The table below lists the effective electron mass and minimum direct gap of 9 single layers, all calculated with LDA (VWN) in FLEUR MaX-R8.1. The atomic positions and cell shapes were relaxed in advance, using PBE+D3(BJ).

| crystal | electron mass (mₑ) | minimum direct gap (eV) |
|---|---|---|
| Bi2TeSe2 | 0.089 | 1.2 |
| Sb2S3 | 0.147 | 1.0 |
| In2TeSe | 0.162 | 1.0 |
| WS2 | 0.311 | 1.9 |
| ZrSe2 | 0.325 | 1.0 |
| SnS2 | 0.368 | 1.7 |
| PtS2 | 0.370 | 1.8 |
| MgI2 | 0.394 | 3.9 |
| ZrNCl | 0.585 | 2.1 |

As a rule of thumb, the minimum direct gap tends to be larger where the effective electron mass is larger. There are exceptions. Not all crystals follow this pattern. The effective electron mass is larger for In2TeSe (0.162 mₑ) than for Bi2TeSe2 (0.089 mₑ), whereas the minimum direct gap of In2TeSe (1.0 eV) is smaller than that of Bi2TeSe2 (1.2 eV). The 3 crystals that contain selenium have a mean minimum direct gap of 1.1 eV. The others average 2.1 eV.